Computed density of states near the Fermi level, density and volume per atom across crystals of space group P3m1

Calculations with PBEsol in VASP give the density of states near the Fermi level, density and volume per atom shown here. The set holds 9 crystals of space group P3m1. The calculations do not give the mean atomic mass. It follows directly from the formula.

| crystal | DOS within 0.2 eV of the Fermi level (states/eV per atom) | density (g/cm³) | volume per atom (Å³) | mean atomic mass (u) |
|---|---|---|---|---|
| Cu3SnO4 | 0.9 | 6.2 | 12.48 | 46.7 |
| TiTaNb2C2 | 0.7 | 9.0 | 13.48 | 73.1 |
| Ru3SiGe4 | 0.7 | 7.4 | 17.48 | 77.7 |
| Co2Pd2SiGe | 0.6 | 9.4 | 12.71 | 71.9 |
| Al4Ni3Cu2Ru | 0.5 | 6.3 | 13.46 | 51.2 |
| Ga3Sb2N | 0.2 | 5.7 | 22.57 | 77.8 |
| Si3GeSnC3 | 0.2 | 4.7 | 13.91 | 39.0 |
| Si2GeSnC2 | 0.1 | 4.9 | 15.36 | 45.3 |
| Ga2InSb2P | 0.1 | 5.3 | 27.47 | 88.1 |

- Cu3SnO4 and Al4Ni3Cu2Ru have nearly the same density, 6.2 g/cm³ and 6.3 g/cm³. Their density of states near the Fermi level differs clearly: 0.9 states/eV per atom against 0.5 states/eV per atom.
- There is a tendency here. Crystals with a higher density mostly show a higher density of states near the Fermi level too.
- One exception is Co2Pd2SiGe compared with Cu3SnO4. The density of Co2Pd2SiGe is higher (9.4 g/cm³ against 6.2 g/cm³). Its density of states near the Fermi level, 0.6 states/eV per atom, is still lower than the 0.9 states/eV per atom of Cu3SnO4.

A caution: some of these crystals exist only on paper. Calculations of this kind do not show which ones can be made.